All values in the table are calculated. They cover the gap between filled and empty levels and distance to the site's neighbours of 12 sulfur-doped crystals and come from HISS runs in the unnamed plane-wave code.

```json
[
  {"crystal": "PbO2", "crystal structure": "Pa-3", "defect": "S-doped, cell of 48 atoms", "gap between filled and empty levels (eV)": 0.45, "mean distance to neighbours (Å)": 2.45},
  {"crystal": "Sr3V2O8", "crystal structure": "R-3m", "defect": "S-doped, cell of 52 atoms", "gap between filled and empty levels (eV)": 5.11, "mean distance to neighbours (Å)": 2.14},
  {"crystal": "GdTaO4", "crystal structure": "C2/c", "defect": "S-doped, cell of 24 atoms", "gap between filled and empty levels (eV)": 5.46, "mean distance to neighbours (Å)": 2.35},
  {"crystal": "CuScO2", "crystal structure": "P6_3/mmc", "defect": "S-doped, cell of 32 atoms", "gap between filled and empty levels (eV)": 3.88, "mean distance to neighbours (Å)": 2.10},
  {"crystal": "ZnGeO3", "crystal structure": "Pnma", "defect": "S-doped, cell of 40 atoms", "gap between filled and empty levels (eV)": 4.41, "mean distance to neighbours (Å)": 2.22},
  {"crystal": "GaAgO2", "crystal structure": "Pna2_1", "defect": "S-doped, cell of 32 atoms", "gap between filled and empty levels (eV)": 2.20, "mean distance to neighbours (Å)": 2.24},
  {"crystal": "SrTiO3", "crystal structure": "I4/mcm", "defect": "S-doped, cell of 40 atoms", "gap between filled and empty levels (eV)": 3.51, "mean distance to neighbours (Å)": 2.28},
  {"crystal": "Cu3PSe4", "crystal structure": "Pmn2_1", "defect": "S-doped, cell of 32 atoms", "gap between filled and empty levels (eV)": 1.99, "mean distance to neighbours (Å)": 2.27},
  {"crystal": "MgSe", "crystal structure": "zinc blende", "defect": "S-doped, cell of 54 atoms", "gap between filled and empty levels (eV)": 4.14, "mean distance to neighbours (Å)": 2.48},
  {"crystal": "Mg2BiAsO6", "crystal structure": "Cmcm", "defect": "S-doped, cell of 40 atoms", "gap between filled and empty levels (eV)": 4.74, "mean distance to neighbours (Å)": 2.46},
  {"crystal": "MgWO4", "crystal structure": "P2/c", "defect": "S-doped, cell of 24 atoms", "gap between filled and empty levels (eV)": 4.03, "mean distance to neighbours (Å)": 2.15},
  {"crystal": "MgPSe3", "crystal structure": "–", "defect": "S-doped, sheet, cell of 40 atoms", "gap between filled and empty levels (eV)": 3.66, "mean distance to neighbours (Å)": 2.02}
]
```

At the top end, S-doped GdTaO4 reaches a gap between filled and empty levels of 5.46 eV, and at the bottom end S-doped PbO2 has 0.45 eV. The distance to the site's neighbours and the gap between filled and empty levels do not appear to be related here in any clear way.